Mean nearest-neighbour distance and in-plane Young's modulus of single layers that contain tellurium

The following data cover 13 single layers that contain tellurium. For each crystal they give the mean nearest-neighbour distance and in-plane Young's modulus, calculated with SevenNet-l3i5 in SevenNet.

```
crystal   mean nearest-neighbour distance (Å)  in-plane Young's modulus (N/m)
MoTe2                                  2.7377                              42
WTe2                                   2.7423                              42
HfTeSe                                 2.7547                              45
ZrTeSe                                 2.7827                              43
TiTe2                                  2.7803                              33
NbTe2                                  2.8202                              31
PtTe2                                  2.7095                              19
GaTe                                   2.5892                              40
ZrTe2                                  2.9250                              32
TaTe2                                  2.8111                              33
SiTe2                                  2.7250                              32
GeSb2Te4                               2.9845                              52
GaInTe2                                2.7260                              35
```

At 52 N/m, the in-plane Young's modulus of GeSb2Te4 is the highest in the set. At 19 N/m, that of PtTe2 is the lowest. No systematic trend links the in-plane Young's modulus to the mean nearest-neighbour distance in this set.